Nickel-doped crystals: change in volume per atom and distance to the site's neighbours

Below are the change in volume per atom and distance to the site's neighbours of 10 nickel-doped crystals. All values were calculated at the PET-MAD-S 1.6 level with UPET.

| crystal | crystal structure | defect | change in volume (%) | mean distance to neighbours (Å) |
|---|---|---|---|---|
| LiCuOs2O6 | R32 | Ni-doped, cell of 40 atoms | -0.48 | 1.98 |
| SrTiO3 | cubic perovskite | Ni-doped, cell of 40 atoms | -1.23 | 1.92 |
| Sr2ZrTiO6 | I4/m | Ni-doped, cell of 40 atoms | -1.16 | 1.92 |
| Li2InAg | F-43m | Ni-doped, cell of 32 atoms | -2.27 | 2.69 |
| MnCo2 | CdI2 type | Ni-doped, cell of 27 atoms | -0.16 | 2.44 |
| LuAg | CsCl type | Ni-doped, cell of 32 atoms | -1.11 | 2.94 |
| In4CuAg | I422 | Ni-doped, cell of 24 atoms | -0.82 | 2.81 |
| ThPd2Si2 | I4/mmm | Ni-doped, cell of 25 atoms | -1.13 | 2.38 |
| SrHfTiPbO6 | Pmm2 | Ni-doped, cell of 40 atoms | -3.40 | 1.93 |
| Cu3Pt | Cu3Au type | Ni-doped, cell of 32 atoms | -1.29 | 2.55 |

The change in volume per atom and the distance to the site's neighbours vary largely independently of each other in these data. At the upper end of the change in volume per atom values is Ni-doped MnCo2 with -0.16 %. At the lower end is Ni-doped SrHfTiPbO6 with -3.40 %. For the 3 crystals that contain titanium, the change in volume per atom averages -1.93 %. The remaining crystals average -1.04 %.